### Computed density, formation energy, maximum zone-centre phonon frequency without LO shift and volume per atom for a set of crystals of space group P-3m1

Here we compare 6 crystals of space group P-3m1 in terms of their density, formation energy, maximum zone-centre phonon frequency without LO shift and volume per atom. The values were computed with MACE-MPA-0, using MACE 0.3.16.

```
crystal     density (g/cm³)  formation energy (eV/atom)  max. phonon at Γ, no LO shift (cm⁻¹)  volume per atom (Å³)
CsKI2                   3.3                     -1.6280                                 111.2                 53.05
Rb2MnAuCl6              3.7                     -1.3129                                 233.2                 28.73
Al3NiCu2                5.8                     -0.3475                                 311.7                 12.66
HgPt2S3                 9.3                     -0.3477                                 329.9                 20.35
Al3Ru2                  6.0                     -0.4418                                 341.6                 15.70
Al2GaInS6               3.6                     -0.6991                                 453.1                 20.14
```

The volume per atom spans a range from 12.66 Å³ for Al3NiCu2 to 53.05 Å³ for CsKI2. The formation energy and the volume per atom broadly run against each other: where the formation energy is higher, the volume per atom is usually smaller.

Compare HgPt2S3 with Al3Ru2. Although HgPt2S3 has the higher formation energy (-0.3477 eV/atom versus -0.4418 eV/atom), its volume per atom of 20.35 Å³ is larger than that of Al3Ru2, which is 15.70 Å³. If we separate out the 3 crystals that contain aluminium, their mean volume per atom comes to 16.17 Å³, while the rest average 34.04 Å³.